For 7 crystals that contain hydrogen the table gives formation energy and band gap. The numbers were calculated with PBE+D3, run in GPAW. Keep in mind that PBE+D3 usually gives band gaps below the measured ones.

| crystal | structure | formation energy (eV/atom) | band gap (eV) |
|---|---|---|---|
| Ag2H | CdI2 type | 0.19 | 0.000 |
| MgAlHC | P4/mmm | 0.06 | 0.000 |
| Na2H | CdI2 type | -0.06 | 0.000 |
| Li2H | CdI2 type | -0.27 | 0.000 |
| LiHO | Cmcm | -1.53 | 3.700 |
| LiHO | R3m | -1.54 | 4.814 |
| LiHO | P4/nmm | -1.59 | 4.253 |

- The formation energy spans from LiHO (P4/nmm), at -1.59 eV/atom, to Ag2H, at 0.19 eV/atom.
- Crystals with a larger band gap tend to have a lower formation energy, though not in every case.
- Compare LiHO (R3m) and LiHO (P4/nmm). The band gap of LiHO (R3m) is larger (4.814 eV against 4.253 eV), but its formation energy is higher (-1.54 eV/atom against -1.59 eV/atom).
- For the 3 crystals that contain oxygen, the mean formation energy comes to -1.55 eV/atom. The others average -0.02 eV/atom.